The table below lists the distance to the site's neighbours and maximum gap near the Fermi level of 12 point defects in crystals that contain sulfur, all calculated with PBEsol in VASP.

| crystal | crystal structure | defect | mean distance to neighbours (Å) | max. gap near the Fermi level (eV) |
|---|---|---|---|---|
| Mg3Se2S | Imm2 | Al-doped, cell of 30 atoms | 2.389 | 2.538 |
| MgAl2S4 | Pnma | Hg-doped, cell of 28 atoms | 2.491 | 2.436 |
| Zn4CdS5 | I-4m2 | 12.5% Li | 2.363 | 1.892 |
| Zn2SeS | R3m | Cd-doped, cell of 28 atoms | 2.545 | 1.382 |
| Zn3CdSeS3 | Pm | As-doped, +1% biaxial strain in the (001) plane, cell of 32 atoms | 2.415 | 1.244 |
| AgHgAsS3 | Cc | 16.7% Li | 2.498 | 1.083 |
| Y2MgS4 | spinel | Pb-doped, cell of 28 atoms | 2.796 | 0.932 |
| MgCd4Se4S | Imm2 | 12.5% As | 2.595 | 0.597 |
| Zn4SeS3 | Pm | 25% In | 2.634 | 0.553 |
| Sb2S3 | – | 16.7% I, sheet | 3.353 | 0.373 |
| MgZnHg2S4 | Pmm2 | 12.5% As | 2.556 | 0.327 |
| MnS | R-3m | Ga-doped, cell of 28 atoms | 2.531 | 0.272 |

The maximum gap near the Fermi level ranges from 0.272 eV for Ga-doped MnS up to 2.538 eV for Al-doped Mg3Se2S. If you plot the maximum gap near the Fermi level against the distance to the site's neighbours, most points follow a falling trend, so a larger distance to the site's neighbours usually means a smaller maximum gap near the Fermi level.

You can see an exception in Pb-doped Y2MgS4 and Ga-doped MnS: Pb-doped Y2MgS4 has the larger distance to the site's neighbours of the two, 2.796 Å compared with 2.531 Å, and still its maximum gap near the Fermi level (0.932 eV) is larger than that of Ga-doped MnS (0.272 eV). In distance to the site's neighbours, Cd-doped Zn2SeS and Ga-doped MnS hardly differ (2.545 Å against 2.531 Å). In maximum gap near the Fermi level, however, they do: 1.382 eV for Cd-doped Zn2SeS, 0.272 eV for Ga-doped MnS.